**Films that contain indium: minimum direct gap and ionisation energy**

SIESTA calculations with WC supplied the minimum direct gap and ionisation energy of the 10 films that contain indium tabulated below. All structures were first relaxed with r2SCAN.

| crystal | crystal structure | film | minimum direct gap (eV) | ionisation energy (eV) |
|---|---|---|---|---|
| GaIn4As5(100) | I-4 | 19.0 Å | 0.7 | 4.49 |
| AlIn2SbAs2(100) | Imm2 | 8.5 Å | 1.0 | 4.81 |
| In5Sb2AsP2(11-20) | R3m | 6.5 Å | 0.6 | 4.87 |
| Ga2In3As5(11-20) | R3m | 8.4 Å | 1.1 | 4.93 |
| In3As2P(100) | Imm2 | 6.4 Å | 1.0 | 5.00 |
| In3SbAsP(010) | Cm | 4.4 Å | 1.7 | 5.03 |
| In5As4P(11-20) | R3m | 4.3 Å | 1.9 | 5.17 |
| In2AsP(11-20) | R3m | 4.2 Å | 2.0 | 5.20 |
| AlInO3(11-20) | R3c | 10.3 Å | 1.8 | 6.59 |
| GaInO3(11-20) | R3c | 7.9 Å | 1.4 | 6.84 |

A larger minimum direct gap goes, on the whole, with a higher ionisation energy. Against the trend, In5As4P(11-20) combines a larger minimum direct gap than GaInO3(11-20) (1.9 eV versus 1.4 eV) with a lower ionisation energy (5.17 eV versus 6.84 eV). Between GaIn4As5(100), at 4.49 eV, and GaInO3(11-20), at 6.84 eV, lie all other ionisation energies of the table.